## Table of band gap, surface energy and ionisation energy for films that contain oxygen

The table below lists the band gap, surface energy and ionisation energy I have calculated so far for 7 films that contain oxygen, using PBEsol in the unnamed plane-wave code.

```
crystal        crystal structure    film  band gap (eV)  surface energy (J/m²)  ionisation energy (eV)
GaCuO2(100)               Pna2_1  10.7 Å           0.24                  0.795                    5.04
SiGeO4(110)               C222_1   5.0 Å           4.31                  0.587                    8.46
Sr3SiO(001)                 Pnma  10.6 Å           0.16                  0.634                    1.88
MgGeO3(10-11)                R-3   4.1 Å           2.82                  1.204                    5.42
HfO2(001)                   Pbca   5.1 Å           3.16                  1.649                    7.34
ZrTiO4(100)                 Pmma   9.7 Å           2.24                  0.856                    6.45
ThSeO(100)                P4/nmm   6.0 Å           1.88                  1.216                    4.70
```

Broadly, a crystal with a larger band gap also has a higher ionisation energy in these results. The trend does not hold for MgGeO3(10-11) and ZrTiO4(100). Although the band gap of MgGeO3(10-11) is larger (2.82 eV compared with 2.24 eV), its ionisation energy of 5.42 eV is lower than the 6.45 eV of ZrTiO4(100).